Calculations with PBE in VASP 6.6.1 gave the Fermi velocity and mean nearest-neighbour distance of 15 crystals of three elements, which are collected in this table.

| crystal | structure | mean Fermi velocity (×10⁵ m/s) | mean nearest-neighbour distance (Å) |
|---|---|---|---|
| CrPtO2 | R-3m | 6.513 | 1.99 |
| ZrTiN2 | R3m | 4.228 | 2.03 |
| RuMoN2 | P-3m1 | 3.670 | 2.16 |
| ZnSnO2 | P-6m2 | 5.157 | 2.24 |
| YHF | half-Heusler | 4.294 | 2.35 |
| Ta2SiN | P4/mmm | 6.355 | 2.40 |
| Co2NiIr | R-3m | 2.699 | 2.52 |
| FeNi2Pt | P-3m1 | 2.873 | 2.52 |
| AlCoCu2 | Cmmm | 3.228 | 2.53 |
| HfWSi | P3m1 | 3.329 | 2.57 |
| CoPtTe2 | P-3m1 | 4.047 | 2.68 |
| AlInPd | half-Heusler | 11.213 | 2.70 |
| MgAlAu | half-Heusler | 10.076 | 2.70 |
| MgZnTe2 | R-3m | 4.270 | 2.92 |
| LiMg2Hg | Heusler | 11.200 | 2.94 |

The Fermi velocity ranged from 2.699 ×10⁵ m/s for Co2NiIr to 11.213 ×10⁵ m/s for AlInPd. In this set of crystals, the Fermi velocity gave no clear indication of the mean nearest-neighbour distance. The Fermi velocity of ZrTiN2, 4.228 ×10⁵ m/s, was close to that of MgZnTe2, 4.270 ×10⁵ m/s. Their mean nearest-neighbour distances differed clearly, however: 2.03 Å against 2.92 Å. Of the crystals in the table, 3 contain magnesium. Their Fermi velocity averaged 8.515 ×10⁵ m/s, whereas the others averaged 4.800 ×10⁵ m/s.